# Calculated density of states near the Fermi level and density of crystals that contain nitrogen

For this entry we calculated the density of states near the Fermi level and density of 19 crystals that contain nitrogen, using r2SCAN as implemented in the unnamed code. The mean atomic mass is not a calculated result. It follows directly from the formula.

```
crystal    structure  DOS within 0.2 eV of the Fermi level (states/eV per atom)  density (g/cm³)  mean atomic mass (u)
ScTi2N      P6_3/mmc                                                       0.97             4.27                 38.67
Y6Al2N         Fm-3m                                                       0.79             4.51                 66.82
Hf2TaN3        P-6m2                                                       0.58            13.97                 96.66
Zr3MoN4        P-6m2                                                       0.51             7.69                 53.21
HfTi2MoN4       P4mm                                                       0.48             8.64                 53.28
ZrW2N3        I4/mmm                                                       0.48            12.93                 83.49
ZrNb2RuN4      P-6m2                                                       0.46             8.31                 54.27
HfNbV2N4      P4/mmm                                                       0.46             8.60                 53.66
TiNb4CN4         R3m                                                       0.42             7.63                 48.75
Ga2PN         P4/mmm                                                       0.40             5.75                 46.11
CrW3C2N2        Fmm2                                                       0.37            13.89                 81.94
Sc6In2CN       Fm-3m                                                       0.34             4.79                 52.54
ZrTi3N4        P-6m2                                                       0.33             5.96                 36.36
Hf3NbN4         Pmmm                                                       0.31            12.46                 85.55
ZrNbCN        I4_1md                                                       0.30             7.42                 52.54
Nb4MoCN4        P3m1                                                       0.23             8.22                 53.56
GaInSbN3        I4mm                                                       0.21             7.30                 58.05
Ag2HN            R3m                                                       0.15             7.23                 57.69
AlB3As3N        P3m1                                                       0.11             4.49                 37.27
```

No crystal in the table has a density above that of Hf2TaN3 (13.97 g/cm³) or below that of ScTi2N (4.27 g/cm³). On the whole, the density goes up as the mean atomic mass goes up. Expect some exceptions. An exception to watch for is Y6Al2N. Its mean atomic mass of 66.82 u is above the 53.21 u of Zr3MoN4, and still its density (4.51 g/cm³) is lower than that of Zr3MoN4 (7.69 g/cm³). For Y6Al2N the atoms are heavier than for Zr3MoN4, yet Y6Al2N is less dense. The reason is that they take up more room, 24.60 Å³ per atom compared with 11.49 Å³, and density is mean atomic mass over volume per atom. Averaged over the 4 crystals that contain hafnium, the density is 10.92 g/cm³, compared with 7.36 g/cm³ for the remaining ones. These results do not show whether all the crystals here can be made. Some of them exist only on paper.